## Selected films that contain tantalum and their calculated electron affinity, ionisation energy and minimum direct gap

Listed below are 8 films that contain tantalum together with their electron affinity, ionisation energy and minimum direct gap. These quantities were computed with LDA, and the calculations were run in VASP. The atomic positions and cell shapes were taken from earlier relaxations carried out with PBEsol.

| crystal | crystal structure | film | electron affinity (eV) | ionisation energy (eV) | minimum direct gap (eV) |
|---|---|---|---|---|---|
| TaAlTeO3(001) | – | 10 Å, Te at the surface | 4.6 | 4.76 | 0.332 |
| TaVO5(010) | P2_1/m | 9.3 Å | 5.6 | 6.67 | 1.058 |
| TaAlSeO3(001) | – | 10 Å, Se at the surface | 5.1 | 6.23 | 1.384 |
| TaInO4(001) | P2/c | 7.8 Å | 4.4 | 6.93 | 2.577 |
| NaTaO3(11-20) | R3c | 11.0 Å | 3.9 | 6.85 | 2.947 |
| MgTa2O6(100) | P4_2/mnm | 9.5 Å | 5.1 | 8.39 | 3.256 |
| LaTaO4(010) | C2/c | 17.1 Å | 3.5 | 7.19 | 3.681 |
| YTaO4(010) | P2/c | 16.3 Å | 3.9 | 7.92 | 4.136 |

The ionisation energy and the minimum direct gap vary largely in the same direction: a higher ionisation energy usually coincides with a larger minimum direct gap. TaVO5(010) and TaAlSeO3(001) do not follow the tendency. The ionisation energy is 6.67 eV for TaVO5(010) and 6.23 eV for TaAlSeO3(001), so higher for TaVO5(010), while the minimum direct gap of TaVO5(010) (1.058 eV) is smaller than that of TaAlSeO3(001) (1.384 eV).